### Data: densities of crystals that contain oxygen

Below are densities for 9 crystals that contain oxygen. The values were computed with PBE+D3(BJ), using SIESTA. Mean atomic mass is fixed by the formula and is not a calculated quantity.

```
crystal            density (g/cm³)  mean atomic mass (u)
SiO2 (fluorite)               4.15                  20.0
Al3InO6 (Cm)                  4.53                  29.2
BaNa2SnO4 (C2/m)              4.88                  45.8
Ag2CO3 (P6_3/mmc)             5.58                  46.0
SnO2 (P4_2/mnm)               6.52                  50.2
SnO2 (P3_221)                 5.25                  50.2
ZnSnO2 (Imma)                 5.37                  54.0
Ba2SO (R-3m)                  5.07                  80.7
BaBiBrO2 (I4mm)               6.65                  91.6
```

Density: maximum 6.65 g/cm³ (BaBiBrO2), minimum 4.15 g/cm³ (SiO2). The table shows a tendency toward a higher mean atomic mass in crystals with a higher density.

The tendency does not hold for Ag2CO3 and Ba2SO. Although the density of Ag2CO3 (5.58 g/cm³) is higher than that of Ba2SO (5.07 g/cm³), its mean atomic mass (46.0 u) is lower than that of Ba2SO (80.7 u). Volume per atom: 26.404 Å³ for Ba2SO, 13.669 Å³ for Ag2CO3. This explains why Ba2SO is less dense than Ag2CO3 despite its heavier atoms, because density equals mean atomic mass over volume per atom.